Crystals of space group P-4m2 that contain tellurium: calculated band gaps

For 6 crystals of space group P-4m2 that contain tellurium, the band gaps given below were obtained from WC calculations performed in Elk 10.4.9. Before these calculations, all structures were relaxed with PBEsol. The mean atomic mass is not a result of the calculations but follows directly from the chemical formula.

| crystal | band gap (eV) | mean atomic mass (u) |
|---|---|---|
| MgZnTe2 | 1.5 | 86 |
| Cd2TeS | 0.4 | 96 |
| HgCdTe2 | 0.0 | 142 |
| ZnCdTe2 | 0.8 | 108 |
| Cd4TeSeS2 | 0.4 | 90 |
| Zn2TeSe | 0.9 | 84 |

- MgZnTe2 has the largest band gap in the table (1.5 eV), and HgCdTe2 the smallest band gap (0.0 eV).
- Across the table, band gap and mean atomic mass tend to run in opposite directions: crystals with a larger band gap mostly have a lower mean atomic mass.
- Comparing ZnCdTe2 with Cd4TeSeS2 gives a counterexample. The band gap of ZnCdTe2 (0.8 eV) exceeds that of Cd4TeSeS2 (0.4 eV), while the mean atomic mass of ZnCdTe2 (108 u) is higher than that of Cd4TeSeS2 (90 u).
- The mean band gap is 1.1 eV among the 3 crystals that contain zinc and 0.3 eV among the remainder.